This table holds calculated Debye temperature, volume per atom, Young's modulus and Poisson's ratio for 12 crystals that contain copper. I ran the calculations in UPET 0.3.1 at the PET-OMAD-S level.

| crystal | structure | elastic Debye temperature (K) | volume per atom (Å³) | Young's modulus (GPa) | Poisson's ratio |
|---|---|---|---|---|---|
| Sc3Cu2AuSi3 | Amm2 | 451.3 | 15.680 | 185.0 | 0.23 |
| Mg2Cu2SnSb | P-4m2 | 314.2 | 19.368 | 97.8 | 0.27 |
| Al6CuRu5 | Cmmm | 508.6 | 13.120 | 256.6 | 0.27 |
| CuBS2 | I-42d | 538.6 | 13.753 | 161.8 | 0.28 |
| AlCuIr2 | P4/mmm | 363.6 | 12.971 | 262.4 | 0.31 |
| Cu2BiSb | P-6m2 | 224.2 | 19.767 | 84.2 | 0.33 |
| AlCuAgPt | P4/mmm | 305.3 | 14.247 | 149.9 | 0.33 |
| NiCu | P4/mmm | 404.7 | 10.758 | 180.7 | 0.34 |
| Cu6Ag | C2/m | 313.0 | 12.120 | 120.1 | 0.36 |
| Cu4AuSn | C2 | 236.9 | 13.965 | 90.1 | 0.39 |
| CuAg4AuSn6 | R-3 | 167.1 | 21.752 | 47.8 | 0.39 |
| CuAuPdSn2 | P3m1 | 165.4 | 18.622 | 51.5 | 0.42 |

As a rule, the Young's modulus and the Debye temperature rise together in this table, though not in every case. I note AlCuIr2 and CuBS2 as one departure from the rule. The Young's modulus of AlCuIr2 (262.4 GPa) is higher than that of CuBS2 (161.8 GPa), and still its Debye temperature, 363.6 K, is lower than 538.6 K. The Debye temperature ranges from 165.4 K for CuAuPdSn2 to 538.6 K for CuBS2.